# On the shear modulus, elastic constant C33 and elastic constant C44 of crystals of space group R3m

We calculated the shear modulus, elastic constant C33 and elastic constant C44 of 14 crystals of space group R3m with SevenNet-l3i5, using SevenNet, and the results are given below. The mean atomic mass was derived from the formula rather than computed.

| crystal | shear modulus (GPa) | C33 (GPa) | mean atomic mass (u) | C44 (GPa) |
|---|---|---|---|---|
| TiSiC2 | 61 | 280.4 | 24.99 | 35.5 |
| Ti4VCN4 | 121 | 450.2 | 31.04 | 131.3 |
| GeSiC2 | 123 | 435.7 | 31.18 | 105.0 |
| Ge4SeS7 | 24 | 95.7 | 49.49 | 21.5 |
| Zn2AlInP2S2 | 28 | 131.5 | 49.83 | 23.5 |
| GaB3Sb2P2 | 53 | 205.3 | 50.95 | 48.9 |
| ZrSnO3 | 40 | 133.3 | 51.59 | 30.9 |
| ZnCdO2 | 25 | 200.1 | 52.45 | 19.6 |
| Al2Cu2Rh | 49 | 253.9 | 56.79 | 48.2 |
| ZrVWC2 | 94 | 339.9 | 70.01 | 107.5 |
| Nb2Co7WMo3 | 87 | 403.2 | 82.31 | 68.3 |
| Ga3In4As7 | 24 | 92.8 | 85.21 | 21.7 |
| GaIn4As5 | 22 | 87.5 | 90.36 | 20.2 |
| Zn4CdTe4Se | 18 | 77.9 | 96.33 | 15.5 |

The elastic constant C33 ranged from 77.9 GPa for Zn4CdTe4Se to 450.2 GPa for Ti4VCN4. A higher elastic constant C33 tended to go with a higher shear modulus. One exception was Ti4VCN4: its elastic constant C33 was higher than that of GeSiC2 (450.2 GPa against 435.7 GPa), yet its shear modulus was lower (121 GPa against 123 GPa). For the crystals that contain carbon, 4 in all, the mean elastic constant C33 came to 376.5 GPa. The others averaged 168.1 GPa.